## Computed minimum direct gaps for crystals of space group Cmmm that contain oxygen

The table lists the minimum direct gaps of 9 crystals of space group Cmmm that contain oxygen, calculated with WC in FLEUR. All calculations start from structures relaxed with PBEsol. The mean atomic mass is not a calculated result but follows directly from the formula.

| crystal | minimum direct gap (eV) | mean atomic mass (u) |
|---|---|---|
| Si3GeO8 | 3.846 | 23.7 |
| Mg5ZnO6 | 3.821 | 23.6 |
| ZrHfO4 | 3.638 | 55.6 |
| Mg3ZnO4 | 3.375 | 25.3 |
| ScTaO4 | 2.597 | 48.3 |
| ZrTiO4 | 2.270 | 33.8 |
| SiGe2SnO8 | 1.752 | 35.0 |
| ZrSiO4 | 1.390 | 30.6 |
| TiSiO4 | 1.067 | 23.3 |

The largest minimum direct gap belongs to Si3GeO8 (3.846 eV). The smallest belongs to TiSiO4 (1.067 eV). In this table, the mean atomic mass and the minimum direct gap show no clear relation. For Si3GeO8 and TiSiO4, the mean atomic mass is 23.7 u and 23.3 u, nearly the same, whereas the minimum direct gap is 3.846 eV and 1.067 eV. A mean minimum direct gap of 2.014 eV is found for the 4 crystals that contain silicon, against 3.140 eV for the remaining ones.